Computed formation energy and band gap for a set of crystals of space group Cm

The formation energy and band gap shown for these 9 crystals of space group Cm are calculated values, obtained with PBE in SIESTA 5.4.2.

| crystal | formation energy (eV/atom) | band gap (eV) |
|---|---|---|
| YAlO3 | -3.1212 | 3.3 |
| ScGa3O6 | -2.2030 | 2.4 |
| MgZn5O6 | -1.7914 | 1.2 |
| YAl3N4 | -1.3896 | 2.4 |
| Ta5NbN6 | -1.3761 | 0.0 |
| Al2InN3 | -0.9544 | 1.8 |
| Ta2Nb2AsP3 | -0.8819 | 0.0 |
| Cd10Te8SeS | -0.4269 | 0.4 |
| AlGa5As6 | -0.3824 | 0.4 |

YAl3N4 and Ta5NbN6 have nearly the same formation energy, -1.3896 eV/atom and -1.3761 eV/atom, yet their band gaps differ clearly: 2.4 eV against 0.0 eV. Sorting the table by formation energy reveals a broad trend: crystals with a higher formation energy mostly have a smaller band gap. One pair that goes against it is Cd10Te8SeS and Ta5NbN6. Although Cd10Te8SeS has the higher formation energy, -0.4269 eV/atom compared with -1.3761 eV/atom, its band gap of 0.4 eV is larger than the 0.0 eV of Ta5NbN6. AlGa5As6 and Ta2Nb2AsP3 also go against the trend: AlGa5As6 has the higher formation energy, -0.3824 eV/atom against -0.8819 eV/atom, yet its band gap is larger than that of Ta2Nb2AsP3, 0.4 eV against 0.0 eV. Among the 3 crystals that contain oxygen, the mean band gap is 2.3 eV, compared with 0.8 eV among the others.